Calculated minimum direct gaps for crystals of three elements

For 7 crystals of three elements, the minimum direct gaps were calculated with G0W0@PBEsol using VASP 6.6.1, and the results are collected in the table. The geometries came from an earlier relaxation with r2SCAN. No calculation was needed for the mean atomic mass, which followed from the formula.

```
crystal         structure  mean atomic mass (u)  minimum direct gap (eV)
Cd4Se3S              P3m1                 89.83                    1.215
TaIrSn       half-Heusler                163.96                    2.131
Sc5GaN6             P-6m2                 31.55                    2.383
BaZrO3   cubic perovskite                 55.31                    4.977
HfGeO4             P4/nbm                 52.52                    6.006
MgCN2                R-3m                 16.08                    6.594
BPO4                  I-4                 17.63                   10.847
```

On the whole, the minimum direct gap was smaller where the mean atomic mass was higher, although the tendency was not strict. Against this tendency, TaIrSn had a higher mean atomic mass than Cd4Se3S (163.96 u against 89.83 u) but a minimum direct gap that was larger (2.131 eV against 1.215 eV).